**Computed values of band gap, density and maximum zone-centre phonon frequency without LO shift for crystals of space group R-3m**

Listed below are the band gap, density and maximum zone-centre phonon frequency without LO shift of 10 crystals of space group R-3m. None of the values is taken from experiment: each was calculated with LDA, with VASP 6.6.1 used for the runs.

| crystal | band gap (eV) | density (g/cm³) | max. phonon at Γ, no LO shift (cm⁻¹) |
|---|---|---|---|
| SiC | 0.3 | 3.088 | 921.8 |
| Rb2CdSe2O6 | 4.0 | 5.017 | 808.4 |
| NaRhO2 | 1.2 | 6.359 | 543.6 |
| NaInF4 | 4.2 | 4.918 | 487.5 |
| NaAsF4 | 4.0 | 4.051 | 463.2 |
| NaBiF4 | 4.4 | 6.064 | 442.7 |
| NaLaO2 | 4.1 | 5.272 | 424.5 |
| Zn2SeS | 0.0 | 6.047 | 243.7 |
| Ca2AsI | 1.2 | 4.108 | 237.2 |
| SrCaTe2 | 1.3 | 4.894 | 200.6 |

No clear relation between the density and the maximum zone-centre phonon frequency without LO shift can be seen in this table. The maximum zone-centre phonon frequency without LO shift ranges from 200.6 cm⁻¹ for SrCaTe2 to 921.8 cm⁻¹ for SiC.

With LDA, the calculated band gaps are usually smaller than the measured ones.